Minimum direct gap, volume per atom and density of crystals of space group P4/nmm

VASP was used to calculate the minimum direct gap, volume per atom and density of 6 crystals of space group P4/nmm with r2SCAN, and the results were entered in the table. Unlike the other columns, the mean atomic mass was derived from the formula rather than calculated.

```
crystal  minimum direct gap (eV)  mean atomic mass (u)  volume per atom (Å³)  density (g/cm³)
ZrSeO                        1.0                 62.06                15.018              6.9
CaClF                        6.3                 31.51                17.164              3.0
LaZnPO                       0.9                 62.82                18.107              5.8
KMgSb                        1.7                 61.72                31.951              3.2
RbMnBi                       0.8                116.46                33.842              5.7
CsMgBi                       1.1                122.06                38.626              5.2
```

- The minimum direct gap ranged from 0.8 eV for RbMnBi to 6.3 eV for CaClF.
- Crystals with a larger minimum direct gap tended to have a lower density.
- Not every crystal followed this tendency. ZrSeO, with a minimum direct gap of 1.0 eV, had a larger minimum direct gap than RbMnBi (0.8 eV), yet its density of 6.9 g/cm³ was higher than the 5.7 g/cm³ of RbMnBi.